Crystals that contain oxygen: degree of spin polarisation near the Fermi level, maximum atomic spin moment and density of states near the Fermi level

The table below lists the degree of spin polarisation near the Fermi level, maximum atomic spin moment and density of states near the Fermi level of 12 crystals that contain oxygen, calculated with AM05 in Quantum ESPRESSO. The geometries were not relaxed in these calculations but taken from an earlier relaxation with PBEsol. The mean atomic mass is derived from the formula alone and does not come from the calculations.

| crystal | structure | degree of spin polarisation (%) | max. spin moment of an atom (μB) | DOS within 0.2 eV of the Fermi level (states/eV per atom) | mean atomic mass (u) |
|---|---|---|---|---|---|
| CaRh2O6 | P-31m | 31 | 0.330 | 0.899 | 38.0 |
| CaIr2O6 | P-31m | 54 | 0.380 | 0.769 | 57.8 |
| VO2 | P4_2/mnm | 80 | 0.779 | 0.509 | 27.6 |
| FeHO2 | Pmn2_1 | 99 | 0.848 | 0.488 | 22.2 |
| CaCo2O6 | P-31m | 89 | 1.117 | 0.560 | 28.2 |
| MgCoO2 | P4/mmm | 74 | 1.324 | 0.714 | 28.8 |
| Ba2CoCu2Se2O2 | I4/mmm | 58 | 1.802 | 0.421 | 72.3 |
| LaFeO3 | cubic perovskite | 63 | 2.234 | 0.477 | 48.6 |
| BeCo3O4 | I-42m | 57 | 2.322 | 0.983 | 31.2 |
| TaCrO4 | Cmmm | 98 | 2.332 | 0.141 | 49.5 |
| LaFe3O6 | P3m1 | 9 | 3.598 | 0.411 | 40.2 |
| FeSbO3 | R3c | 47 | 3.632 | 0.409 | 45.1 |

Of the crystals in the table, FeSbO3 has the largest maximum atomic spin moment (3.632 μB) and CaRh2O6 the smallest (0.330 μB). On the whole, the density of states near the Fermi level is lower where the maximum atomic spin moment is larger, though the tendency is not strict.

Comparing BeCo3O4 with VO2 gives a counterexample. The maximum atomic spin moment is larger for BeCo3O4 (2.322 μB against 0.779 μB), while the density of states near the Fermi level is higher (0.983 states/eV per atom against 0.509 states/eV per atom). Although the maximum atomic spin moment is almost identical for BeCo3O4 and TaCrO4, at 2.322 μB and 2.332 μB, their density of states near the Fermi level differs markedly: 0.983 states/eV per atom against 0.141 states/eV per atom.